**A table of minimum direct gap and volume per atom for crystals of space group Pm that contain sulfur**

We calculated the minimum direct gap and volume per atom of 13 crystals of space group Pm that contain sulfur with r2SCAN+rVV10, using VASP. The results are shown in the table below. The mean atomic mass in the table comes from the formula of each crystal, not from the calculations.

| crystal | minimum direct gap (eV) | volume per atom (Å³) | mean atomic mass (u) |
|---|---|---|---|
| Pb8Te3Se4S | 0.6 | 30.9 | 149.3 |
| Sn8Te3Se4S | 0.9 | 29.0 | 105.0 |
| Ge2Sn2Te2SeS | 0.5 | 27.5 | 93.6 |
| Ga4Tl4Se7S | 0.5 | 27.1 | 105.1 |
| Ge4Te3S | 0.2 | 26.0 | 88.2 |
| Ge8Te3Se4S | 0.8 | 25.2 | 82.0 |
| SnSeS | 1.1 | 24.7 | 76.6 |
| Sn2SeS3 | 1.5 | 23.9 | 68.8 |
| Ge4TeSeS2 | 1.0 | 23.6 | 70.2 |
| Ge8Se7S | 1.1 | 23.4 | 72.9 |
| Ge4Se3S | 1.1 | 23.1 | 69.9 |
| Ge3PbS4 | 1.5 | 22.1 | 69.2 |
| WMoSe2S2 | 1.6 | 19.4 | 83.6 |

As a rule, crystals with a larger volume per atom have a smaller minimum direct gap, though the rule does not hold in every case. Pb8Te3Se4S does not follow this pattern. Its volume per atom of 30.9 Å³ is larger than the 26.0 Å³ of Ge4Te3S, yet its minimum direct gap, 0.6 eV, is larger than that of Ge4Te3S (0.2 eV).